Listed here are 6 crystals that contain scandium together with their effective hole mass, effective electron mass and minimum direct gap, each obtained from an LDA calculation in SIESTA. Before these calculations, each structure was relaxed with PBEsol.

| crystal | hole mass (mₑ) | electron mass (mₑ) | minimum direct gap (eV) |
|---|---|---|---|
| YSc2InN4 (I-4m2) | 0.32 | 0.27 | 0.61 |
| ScSbSe3 (Cc) | 0.41 | 0.36 | 0.93 |
| ScZnInO4 (R3m) | 0.83 | 0.26 | 1.90 |
| ScInN2 (R-3m) | 0.41 | 0.66 | 2.56 |
| ScInC3N6 (R3c) | 1.26 | 1.01 | 2.61 |
| ScInO3 (R-3) | 1.76 | 0.44 | 3.43 |

Of the crystals in the table, ScInO3 has the largest effective hole mass, at 1.76 mₑ, and YSc2InN4 has the smallest, at 0.32 mₑ. There is a broad tendency for the minimum direct gap to follow the effective hole mass, so that a larger effective hole mass mostly comes with a larger minimum direct gap. Among the crystals that break the pattern are ScZnInO4 and ScInN2, where a larger effective hole mass for ScZnInO4 (0.83 mₑ against 0.41 mₑ) goes with a smaller minimum direct gap (1.90 eV against 2.56 eV).